Results for crystals of space group Pm that contain lanthanum: band gap, lattice parameter b and mean nearest-neighbour distance

Collected below are the band gap, lattice parameter b and mean nearest-neighbour distance of 11 crystals of space group Pm that contain lanthanum, obtained from PBEsol calculations carried out with Quantum ESPRESSO.

```
crystal       band gap (eV)  b (Å)  mean nearest-neighbour distance (Å)
Sr6Ca5La3               0.0   3.89                               3.8625
LaYH2O4                 3.9   3.75                               1.6434
LaScInBiO6              2.0   3.53                               2.1154
LaScAlBiO6              1.9   3.50                               1.9986
LaYScBiO6               2.0   3.57                               2.1336
La4HN3F2                1.3   3.96                               2.4274
Sr6Ca3La5               0.0   3.83                               3.7181
KLaHfTiO6               2.3   3.98                               2.0927
La8Se3S3N4              0.9   4.05                               2.5717
Sr6CaLa7                0.0   3.81                               3.7494
NaLaZn2Cd2P4            0.7   4.16                               2.5776
```

Averaged over the 5 crystals that contain oxygen, the band gap is 2.4 eV, whereas the others average 0.5 eV. The table shows a general tendency for the mean nearest-neighbour distance to decrease with increasing band gap, even if individual crystals depart from it. The tendency is not without exceptions. Thus LaScInBiO6 has a larger band gap than LaScAlBiO6 (2.0 eV against 1.9 eV), yet its mean nearest-neighbour distance is larger: 2.1154 Å compared with 1.9986 Å.